### Crystals of three elements: computed density, bulk modulus, Poisson's ratio and Young's modulus

We calculated density, bulk modulus, Poisson's ratio and Young's modulus for 9 crystals of three elements with SevenNet-l3i5 in SevenNet 0.13.0, and the results are collected in the table below.

| crystal | structure | density (g/cm³) | bulk modulus (GPa) | Poisson's ratio | Young's modulus (GPa) |
|---|---|---|---|---|---|
| LiReO4 | Fd-3m | 4.93 | 37.3 | 0.388 | 25.11 |
| ZnCuTe2 | P3m1 | 5.82 | 45.2 | 0.404 | 26.08 |
| NaTaP2 | R-3m | 5.75 | 68.8 | 0.320 | 74.48 |
| Mg2Hg3O5 | Imm2 | 7.63 | 91.2 | 0.398 | 55.67 |
| AuPd2Sn | Ama2 | 12.57 | 124.2 | 0.437 | 46.91 |
| InAlN2 | P3m1 | 5.30 | 147.7 | 0.297 | 179.58 |
| VFeSb | half-Heusler | 7.83 | 207.5 | 0.431 | 85.98 |
| Ti3C2N | I4/mmm | 5.00 | 249.5 | 0.227 | 408.93 |
| MnCoB2 | Amm2 | 7.15 | 304.3 | 0.339 | 293.73 |

Sorting by density mostly sorts by Poisson's ratio as well: crystals with a higher density generally show a higher Poisson's ratio. Compare NaTaP2 with LiReO4: NaTaP2 has the higher density, 5.75 g/cm³ against 4.93 g/cm³, and still its Poisson's ratio is lower, 0.320 against 0.388.